Calculated densities of states near the Fermi level for crystals that contain carbon

Calculations with LDA in VASP give the densities of states near the Fermi level of 14 crystals that contain carbon. The table collects the results. Before these calculations, all structures were relaxed with r2SCAN. The mean atomic mass is not a result of the calculations. It follows directly from the formula.

| crystal | structure | DOS within 0.2 eV of the Fermi level (states/eV per atom) | mean atomic mass (u) |
|---|---|---|---|
| Ta2SiC | Pmmn | 0.523 | 100.5 |
| W4MoC5 | Cm | 0.167 | 89.1 |
| Zr2W2C3 | R3m | 0.445 | 83.7 |
| ZrTa2C3 | P-3m1 | 0.293 | 81.5 |
| Si3Ge3Pb2C2 | R3m | 0.194 | 74.1 |
| Hf2TiC3 | P-3m1 | 0.150 | 73.5 |
| YCd2PC | P4mm | 0.125 | 71.3 |
| Ru2Mo2P3C | P3m1 | 0.647 | 62.4 |
| Nb5CN4 | R-3m | 0.421 | 53.3 |
| Zr2Si3Ge3C2 | R3m | 0.573 | 50.9 |
| Si3Ge2SnC2 | Pmm2 | 0.221 | 46.5 |
| LuB2C2 | P4/mbm | 0.162 | 44.1 |
| Ti3CrCN3 | Cm | 0.309 | 31.2 |
| Si3C2 | C2/m | 0.123 | 21.7 |

For these crystals, the density of states near the Fermi level and the mean atomic mass appear to be unrelated. Among these crystals, the density of states near the Fermi level of Ru2Mo2P3C is highest, namely 0.647 states/eV per atom. That of Si3C2 is lowest, namely 0.123 states/eV per atom. Of the crystals listed, 3 contain zirconium. Their mean density of states near the Fermi level is 0.437 states/eV per atom. The mean for the remainder is 0.277 states/eV per atom.